**Table of maximum atomic spin moment and gap between filled and empty levels for point defects in crystals that contain silicon**

Each row is one of 9 point defects in crystals that contain silicon. The columns give the maximum atomic spin moment and gap between filled and empty levels. These were calculated in Quantum ESPRESSO 7.5 with HSE06. The crystal structures were relaxed beforehand with a different method, r2SCAN.

| crystal | crystal structure | defect | max. spin moment of an atom (μB) | gap between filled and empty levels (eV) |
|---|---|---|---|---|
| KLaSiS4 | P2_1/m | 12.5% Cl | 0.154 | 1.2 |
| SiS2 | I-42d | Au-doped, cell of 24 atoms | 0.118 | 0.0 |
| TiSi3O8 | P2/m | 12.5% N | 0.622 | 2.7 |
| Si | Cmcm | Si vacancy (site 2 of 3), cell of 35 atoms | 0.185 | 0.0 |
| TiSiO4 | F-43m | V-doped, cell of 24 atoms | 0.690 | 2.0 |
| BeSiN2 | Pna2_1 | N vacancy (site 2 of 2), cell of 31 atoms | 0.084 | 1.3 |
| Sr2SiCN4 | C2/m | B-doped, cell of 32 atoms | 0.241 | 1.5 |
| Si3N4 | I-43d | Si vacancy, cell of 27 atoms | 0.511 | 1.6 |
| MgSiP2O8 | Amm2 | P vacancy (site 2 of 2), cell of 23 atoms | 0.540 | 2.3 |

Crystals with a larger gap between filled and empty levels mostly have a larger maximum atomic spin moment. The N vacancy in BeSiN2 is an exception. Its gap between filled and empty levels is larger than that of the Si vacancy in Si (1.3 eV against 0.0 eV). But its maximum atomic spin moment is smaller: 0.084 μB against 0.185 μB.